We consider 9 crystals that contain vanadium. For each of them, mean nearest-neighbour distance, longitudinal speed of sound, Poisson's ratio and Young's modulus were calculated with PET-OMat-S, using UPET.

| crystal | mean nearest-neighbour distance (Å) | longitudinal speed of sound (km/s) | Poisson's ratio | Young's modulus (GPa) |
|---|---|---|---|---|
| VGaSiC (P3m1) | 2.022 | 5.435 | 0.4147 | 53.94 |
| HfTiV2Mo8 (Pmm2) | 2.737 | 5.297 | 0.3862 | 129.46 |
| TiVNiGe (Pmn2_1) | 2.524 | 5.510 | 0.3557 | 126.45 |
| VPt2Si3 (Pmc2_1) | 2.448 | 5.240 | 0.2963 | 206.00 |
| VCrTe3 (R-3) | 2.742 | 3.480 | 0.2917 | 60.20 |
| Ta2VO6 (P-42_1m) | 1.952 | 6.127 | 0.2882 | 223.28 |
| Zr2HfVN4 (C2/m) | 2.211 | 6.892 | 0.2727 | 324.30 |
| Ta5VC2N4 (Cm) | 2.062 | 6.420 | 0.2595 | 422.05 |
| VSi4C5 (R3m) | 1.900 | 10.370 | 0.2410 | 315.11 |

The mean nearest-neighbour distance ranges from 1.900 Å for VSi4C5 to 2.742 Å for VCrTe3. So VCrTe3 has the largest value, and VSi4C5 has the smallest. Next we compare the mean nearest-neighbour distance with the longitudinal speed of sound. Crystals with a larger mean nearest-neighbour distance mostly have a lower longitudinal speed of sound. An exception to the trend: Zr2HfVN4 has a larger mean nearest-neighbour distance than VGaSiC (2.211 Å against 2.022 Å), but a higher longitudinal speed of sound (6.892 km/s against 5.435 km/s).